A table of crystals with the bcc structure and their density and mean nearest-neighbour distance

Here we look at 10 crystals with the bcc structure. For each one, the table gives the density and mean nearest-neighbour distance, calculated with AM05 using Quantum ESPRESSO.

| crystal | density (g/cm³) | mean nearest-neighbour distance (Å) |
|---|---|---|
| Ni | 9.38 | 2.38 |
| Co | 9.34 | 2.39 |
| Ru | 12.26 | 2.61 |
| Ir | 22.06 | 2.66 |
| Mo | 10.42 | 2.71 |
| Ag | 10.69 | 2.79 |
| Au | 19.24 | 2.81 |
| Nb | 8.84 | 2.83 |
| Ta | 17.05 | 2.84 |
| Cs | 1.88 | 5.35 |

The mean nearest-neighbour distance runs from 2.38 Å for Ni up to 5.35 Å for Cs. If you compare the mean nearest-neighbour distance with the density, no clear pattern shows up in this table. For Nb, the mean nearest-neighbour distance is 2.83 Å and the density is 8.84 g/cm³. For Ta, the mean nearest-neighbour distance is close at 2.84 Å, but the density is clearly different at 17.05 g/cm³.